**Calculated Poisson's ratio and density of crystals that contain ruthenium**

The table lists the Poisson's ratio and density of 10 crystals that contain ruthenium, calculated with PET-OMat-S in UPET.

| crystal | Poisson's ratio | density (g/cm³) |
|---|---|---|
| RuMoSi (half-Heusler) | 0.34 | 7.64 |
| FeCoRuGe (P3m1) | 0.34 | 9.41 |
| Sc4Al3Ru (Im-3m) | 0.24 | 4.07 |
| NiIrRu2Si8 (P2/m) | 0.38 | 6.28 |
| Fe3Ru (Cu3Au type) | 0.15 | 9.80 |
| Nb3Co2NiRu6 (Pmm2) | 0.30 | 10.50 |
| FeRuSi4 (Pmma) | 0.27 | 5.49 |
| CoRuSi2 (P4/mmm) | 0.32 | 7.63 |
| CoNiRu (I4mm) | 0.25 | 10.28 |
| NiRuSi4 (R-3m) | 0.40 | 5.25 |

Of all entries, the highest density belongs to Nb3Co2NiRu6 (10.50 g/cm³) and the lowest density to Sc4Al3Ru (4.07 g/cm³). Knowing the Poisson's ratio of one of these crystals gives little indication of its density. Averaged over the 4 crystals that contain cobalt, the density is 9.46 g/cm³, compared with 6.42 g/cm³ for the remaining entries.